### Formation energies of crystals of space group Pm that contain carbon

For 12 crystals of space group Pm that contain carbon we calculated the formation energies with PBE, running Quantum ESPRESSO, and the results are summarised below. Unlike the other columns, the mean atomic mass comes straight from the formula rather than from the calculations.

| crystal | formation energy (eV/atom) | mean atomic mass (u) |
|---|---|---|
| Ta4Nb2CN5 | -1.0651 | 83 |
| TiTa2VC2 | -0.6118 | 81 |
| Ti2Ta2CN | -0.8951 | 81 |
| Hf2Ti2CN | -0.9526 | 80 |
| TaNb2CN2 | -0.8929 | 68 |
| SiSnC | 0.6154 | 53 |
| Ti2Mo2CN | -0.7324 | 52 |
| Ti2Nb2CN | -0.8853 | 51 |
| Ti2V2CN | -0.8791 | 37 |
| GeSn2C3N8 | 0.7696 | 33 |
| Si3GeC2 | 0.1969 | 30 |
| Si7C | 0.1476 | 26 |

GeSn2C3N8 has the highest formation energy in the table (0.7696 eV/atom), and Ta4Nb2CN5 the lowest formation energy (-1.0651 eV/atom). In most cases a crystal with a higher mean atomic mass has a lower formation energy. Not every pair fits. TiTa2VC2 has a mean atomic mass of 81 u and Ti2Nb2CN one of 51 u, yet the formation energy of TiTa2VC2 (-0.6118 eV/atom) is higher than that of Ti2Nb2CN (-0.8853 eV/atom). The mean atomic mass hardly separates SiSnC (53 u) from Ti2Mo2CN (52 u), yet their formation energies are 0.6154 eV/atom and -0.7324 eV/atom. The mean formation energy is 0.3200 eV/atom for the 3 crystals that contain silicon and -0.6827 eV/atom for the others.